The table lists the mean nearest-neighbour distance and density of 11 crystals of three elements, as calculated with MACE-MPA-0 in MACE.

| crystal | structure | mean nearest-neighbour distance (Å) | density (g/cm³) |
|---|---|---|---|
| Zn4Te3Se | P-4m2 | 2.6228 | 5.31 |
| Al2CuAg | P4/mmm | 2.6575 | 6.22 |
| LaCoNi4 | Cmmm | 2.5129 | 8.29 |
| KTiS2 | R-3m | 2.6597 | 2.99 |
| Nb6InSn | Pm-3 | 2.7456 | 8.63 |
| Li5NCl2 | R-3m | 2.1911 | 1.83 |
| Pd2SeO | Fmmm | 2.2320 | 7.60 |
| Sn4Se5S3 | Cm | 2.6639 | 5.06 |
| LiAgSn2 | P-3m1 | 2.7781 | 6.19 |
| Si3Ge3Sn2 | Pc | 2.4663 | 4.47 |
| ZnCd2Te3 | I-4m2 | 2.7915 | 5.42 |

The mean nearest-neighbour distance ranges from 2.1911 Å for Li5NCl2 to 2.7915 Å for ZnCd2Te3. The density does not follow the mean nearest-neighbour distance in any clear way here. For Al2CuAg and KTiS2, the mean nearest-neighbour distances of 2.6575 Å and 2.6597 Å are close, whereas the densities, 6.22 g/cm³ and 2.99 g/cm³, are not.